Using PBE as implemented in CP2K, the maximum gap near the Fermi level and defect formation energy of 7 point defects in crystals that contain silver were calculated. The results are shown below.

| crystal | crystal structure | defect | max. gap near the Fermi level (eV) | defect formation energy (eV) |
|---|---|---|---|---|
| Ag3IBr2 | P-3m1 | I vacancy, cell of 23 atoms | 0.512 | 2.376 |
| AgNO3 | R3c | N vacancy, cell of 39 atoms | 0.750 | 2.329 |
| NaAg3Br2Cl2 | P4mm | Cl vacancy (next to 5 Ag and 1 Na), cell of 31 atoms | 0.983 | 2.121 |
| SrCdAg4O4 | C2 | O vacancy (4-fold site), cell of 29 atoms | 0.635 | 1.849 |
| AgBiP2Se6 | – | Bi-on-Se antisite (3-fold site), sheet, cell of 30 atoms | 0.830 | 1.131 |
| Ag4Br3Cl | Pm-3m | Br interstitial, cell of 33 atoms | 0.800 | 0.994 |
| AgHF2 | R-3m | Ag vacancy, cell of 51 atoms | 1.929 | 0.694 |

Crystals with a larger maximum gap near the Fermi level mostly have a lower defect formation energy. The Cl vacancy in NaAg3Br2Cl2 goes against this trend. Its maximum gap near the Fermi level is larger than that of the Br interstitial in Ag4Br3Cl, 0.983 eV against 0.800 eV. Yet its defect formation energy is higher, 2.121 eV against 0.994 eV. The maximum gap near the Fermi level is largest for the Ag vacancy in AgHF2 and smallest for the I vacancy in Ag3IBr2, with values of 1.929 eV and 0.512 eV.

The energies listed are for neutral defects, where atoms are exchanged with the pure elements.